Calculated with PBEsol in VASP, the band gap, ionisation energy, surface energy and electron affinity of 9 films with (11-20) faces are collected in the table below.

| crystal | crystal structure | film | band gap (eV) | ionisation energy (eV) | surface energy (J/m²) | electron affinity (eV) |
|---|---|---|---|---|---|---|
| LuCuIN(11-20) | P3m1 | 5.6 Å | 1.03 | 3.837 | 0.8 | 2.811 |
| AlGa3Sb4(11-20) | P3m1 | 6.5 Å | 0.43 | 4.979 | 0.5 | 4.545 |
| CuAgI2(11-20) | P3m1 | 10.8 Å | 1.40 | 5.035 | 0.1 | 3.635 |
| GaAgTeSe(11-20) | P3m1 | 9.6 Å | 0.79 | 5.274 | -0.1 | 4.484 |
| CaMgTe2(11-20) | P3m1 | 7.1 Å | 2.44 | 5.289 | 0.3 | 2.851 |
| In4AsP2N(11-20) | R3m | 4.0 Å | 1.61 | 5.407 | 0.4 | 3.797 |
| Zn3Cd2SeS4(11-20) | R3m | 5.9 Å | 1.96 | 5.872 | 0.4 | 3.915 |
| Al2O3(11-20) | R-3c | 4.8 Å | 2.98 | 6.731 | 2.1 | 3.756 |
| SrGeTeO6(11-20) | P312 | 10.2 Å | 1.69 | 6.866 | 1.2 | 5.176 |

Where the band gap is larger, the ionisation energy is usually higher too. With a band gap of 2.44 eV, CaMgTe2(11-20) exceeds SrGeTeO6(11-20) (1.69 eV) in this respect, yet the ionisation energy of CaMgTe2(11-20), 5.289 eV, is lower than that of SrGeTeO6(11-20), 6.866 eV. At 6.866 eV, the ionisation energy of SrGeTeO6(11-20) is the highest in the set. That of LuCuIN(11-20), 3.837 eV, is the lowest.